## Calculated formation energy and density of crystals that contain titanium

We calculated the formation energy and density for 16 crystals that contain titanium and collected the results in the table below. The method was PET-OMAD-S, and the program was UPET 0.3.1. Unlike the other columns, the mean atomic mass needed no calculation. We worked it out from the formula.

\begin{tabular}{lrrr}
\hline
crystal & formation energy (eV/atom) & mean atomic mass (u) & density (g/cm³) \\
\hline
LiTiAg2 (Heusler) & 0.024 & 67.6 & 7.101 \\
Ti3Si5C8 (P-4) & -0.084 & 23.8 & 3.476 \\
Ti6Ta5NbAl12 (I4/mmm) & -0.320 & 67.0 & 6.928 \\
Ti2Pd (P4/nmm) & -0.337 & 67.4 & 7.088 \\
TiNbGe4 (F222) & -0.489 & 71.9 & 7.608 \\
TiAlWC (P6\_3mc) & -0.514 & 67.7 & 8.545 \\
HfTiGe2 (Cmmm) & -0.533 & 92.9 & 9.095 \\
Ti4Mo4C5 (Cm) & -0.542 & 48.9 & 6.884 \\
ZrTiPd2Si4 (Pm) & -0.586 & 58.0 & 6.267 \\
ZrTiSi4 (Amm2) & -0.708 & 41.9 & 4.606 \\
Ti3C2 (R3m) & -0.801 & 33.5 & 4.709 \\
HfTiB2 (Pmn2\_1) & -0.816 & 62.0 & 8.882 \\
HfTiSi2 (P2\_1/m) & -0.860 & 70.6 & 7.480 \\
Ti2Nb3CN4 (Immm) & -1.361 & 44.2 & 7.234 \\
ZrTiS4 (P2\_1/m) & -1.433 & 44.6 & 4.084 \\
ZrTiN2 (P2/m) & -1.918 & 41.8 & 6.566 \\
\hline
\end{tabular}

Of all the crystals, HfTiGe2 had the highest density (9.095 g/cm³), while Ti3Si5C8 had the lowest (3.476 g/cm³). As a rule, a higher mean atomic mass went along with a higher density in this table. The rule was a tendency, and it had exceptions. Not all crystals followed this. Compared with HfTiB2, LiTiAg2 had a higher mean atomic mass, 67.6 u against 62.0 u, and still a lower density, 7.101 g/cm³ against 8.882 g/cm³. Although the atoms of LiTiAg2 were heavier, it was the less dense of the two. The reason was that they took up more room: 15.8 Å³ per atom against 11.6 Å³ for HfTiB2. Density is the mean atomic mass divided by the volume per atom, so the larger volume more than made up for the extra mass.